Here we collect the mean nearest-neighbour distance and density of 8 crystals that contain zirconium. The values come from calculations with AM05, run in SIESTA. The column for mean atomic mass does not come from the calculations. It is taken from the formula.

| crystal | mean nearest-neighbour distance (Å) | density (g/cm³) | mean atomic mass (u) |
|---|---|---|---|
| YZr2Hf (Pmm2) | 3.1491 | 7.795 | 112.5 |
| Zr2InCoAu (Cmmm) | 2.6624 | 10.054 | 110.6 |
| ZrTaN2 (C2/m) | 2.2060 | 11.266 | 75.0 |
| ZrV2 (cubic Laves) | 2.7199 | 6.664 | 64.4 |
| Ba2ZrHfO6 (P4/mmm) | 2.2562 | 7.296 | 64.0 |
| Sr2ZrHfS2O4 (I4/m) | 2.3279 | 5.610 | 57.3 |
| BaZrO3 (cubic perovskite) | 2.2687 | 6.242 | 55.3 |
| BaSrZr2O6 (P4/mmm) | 2.2439 | 5.799 | 50.3 |

- The mean atomic mass and the density tend to rise together. A higher mean atomic mass usually goes with a higher density.
- YZr2Hf and ZrTaN2 go against this trend. YZr2Hf has the higher mean atomic mass of the two, 112.5 u against 75.0 u. Yet its density is lower: 7.795 g/cm³ against 11.266 g/cm³.
- YZr2Hf has heavier atoms, yet it is less dense than ZrTaN2. Its atoms take up more room, at 24.0 Å³ against 11.1 Å³. That accounts for the difference.
- A mean density of 6.237 g/cm³ holds for the 4 crystals that contain oxygen. The other crystals have a mean density of 8.945 g/cm³.
- The density is highest for ZrTaN2, at 11.266 g/cm³. It is lowest for Sr2ZrHfS2O4, at 5.610 g/cm³.